## Crystals that contain tellurium, calculated mean nearest-neighbour distance, density and effective hole mass

For 8 crystals that contain tellurium, the mean nearest-neighbour distance, density and effective hole mass given below were calculated with PW91, using VASP.

```
crystal             mean nearest-neighbour distance (Å)  density (g/cm³)  hole mass (mₑ)
SrLi3GaTe4 (P-43m)                               2.8013            3.959            0.89
SiTeS (I2_12_12_1)                               2.2952            3.532            0.75
BeTe (zinc blende)                               2.4554            4.976            0.29
Zn6Te2Se3S (P3m1)                                2.4827            5.095            0.21
Zn3TeSeS (P3m1)                                  2.4505            4.946            0.20
GeTe (R3m)                                       2.8593            5.892            0.20
CdPb5Te6 (C2/m)                                  3.1990            7.744            0.18
PbTe (rock salt)                                 3.2814            7.867            0.12
```

Of the crystals listed, PbTe has the highest density (7.867 g/cm³) and SiTeS the lowest (3.532 g/cm³). Crystals with a higher density generally have a smaller effective hole mass. Contrary to this tendency, the effective hole mass of Zn6Te2Se3S (0.21 mₑ) is larger than that of Zn3TeSeS (0.20 mₑ), even though the density of Zn6Te2Se3S (5.095 g/cm³) is higher than that of Zn3TeSeS (4.946 g/cm³). Averaged over the 3 crystals that contain sulfur, the density is 4.524 g/cm³. Over the other crystals it is 6.088 g/cm³.

It cannot be inferred from these calculations that all of the crystals are obtainable in practice, and some have so far been proposed only theoretically.